Values of maximum gap near the Fermi level, distance to the site's neighbours and change in volume per atom calculated for indium-doped crystals

The table lists the maximum gap near the Fermi level, distance to the site's neighbours and change in volume per atom of 10 indium-doped crystals, calculated with r2SCAN in the unnamed code.

| crystal | crystal structure | defect | max. gap near the Fermi level (eV) | mean distance to neighbours (Å) | change in volume (%) |
|---|---|---|---|---|---|
| Pb5Te3Se2 | R-3m | In-doped, cell of 30 atoms | 0.351 | 3.04 | -1.0 |
| GaAgTe2 | I-42d | In-doped, cell of 32 atoms | 0.711 | 2.80 | 1.4 |
| PdS | P4_2/m | In-doped, cell of 32 atoms | 0.241 | 2.58 | 2.3 |
| Si3Ge2 | C2/m | In-doped, cell of 40 atoms | 0.565 | 2.55 | 1.1 |
| LiTaO3 | R3c | In-doped, cell of 40 atoms | 3.521 | 2.12 | 1.6 |
| AlBiO3 | R3c | In-doped, cell of 40 atoms | 3.302 | 2.11 | 4.3 |
| AlN | wurtzite | In-doped, cell of 48 atoms | 4.409 | 2.10 | 1.8 |
| MgZn4O5 | R3m | In-doped, cell of 30 atoms | 0.988 | 2.10 | 2.8 |
| SnSiO4 | Cmmm | In-doped, cell of 48 atoms | 3.035 | 2.10 | 0.7 |
| Si3SnO8 | Immm | In-doped, cell of 48 atoms | 4.583 | 2.05 | 0.7 |

The change in volume per atom ranges from -1.0 % for In-doped Pb5Te3Se2 to 4.3 % for In-doped AlBiO3. Across the table, the distance to the site's neighbours varies without evident dependence on the change in volume per atom.